### The densities of states near the Fermi level of crystals of space group I-4m2

The table lists the densities of states near the Fermi level of 13 crystals of space group I-4m2, calculated with r2SCAN in GPAW 26.7.0. The crystal structures were relaxed beforehand with PBE. The mean atomic mass is determined by the formula and is independent of the calculations.

\begin{tabular}{lrr}
\hline
crystal & mean atomic mass (u) & DOS within 0.2 eV of the Fermi level (states/eV per atom) \\
\hline
Ga2TlSb3 & 118.18 & 0.02 \\
LaFePtSi2 & 89.20 & 0.42 \\
ZrNiRuSi2 & 61.43 & 0.45 \\
ZrNiPtSi2 & 80.23 & 0.65 \\
CaFeCoBi2 & 114.56 & 0.55 \\
Si3GeC2 & 30.15 & 0.19 \\
CeFeCoP2 & 63.37 & 1.05 \\
CaFeCoSb2 & 79.68 & 0.49 \\
CaFeCoP2 & 43.36 & 0.41 \\
LaFePtSn2 & 125.45 & 0.41 \\
GaCu2IN2 & 58.62 & 0.32 \\
TiNbO4 & 34.13 & 0.43 \\
CaFeCoAs2 & 60.94 & 0.46 \\
\hline
\end{tabular}

Of all entries, the highest density of states near the Fermi level belongs to CeFeCoP2 (1.05 states/eV per atom) and the lowest density of states near the Fermi level to Ga2TlSb3 (0.02 states/eV per atom). No consistent trend connects the mean atomic mass with the density of states near the Fermi level in this table. Replacing one element by the heavier members of its group raises the density of states near the Fermi level at every step: CaFeCoP2 0.41 states/eV per atom, CaFeCoAs2 0.46 states/eV per atom, CaFeCoSb2 0.49 states/eV per atom, CaFeCoBi2 0.55 states/eV per atom.